This table covers 10 crystals that contain oxygen. Their volume per atom and minimum direct gap were calculated with PBE+D3(BJ) using CP2K.

```
crystal   structure  volume per atom (Å³)  minimum direct gap (eV)
LaAgSO         P3m1                22.022                    0.192
TeO3           R-3c                12.294                    0.504
NaTlO2         R-3m                13.888                    0.695
KTlO2          R-3m                16.181                    1.023
SrCuBiO3       Cmcm                15.150                    1.537
MgZnO2       Pmn2_1                12.178                    1.724
BiClO        P4/nmm                18.959                    2.669
Mg4CdO5        I4/m                10.509                    2.967
MgSiO3          R3c                 8.525                    5.216
LuBO3          R-3c                11.408                    5.550
```

Crystals with a larger minimum direct gap tend to have a smaller volume per atom. Compared with TeO3, BiClO has a larger minimum direct gap, 2.669 eV against 0.504 eV. Even so, its volume per atom of 18.959 Å³ is larger than that of TeO3, 12.294 Å³.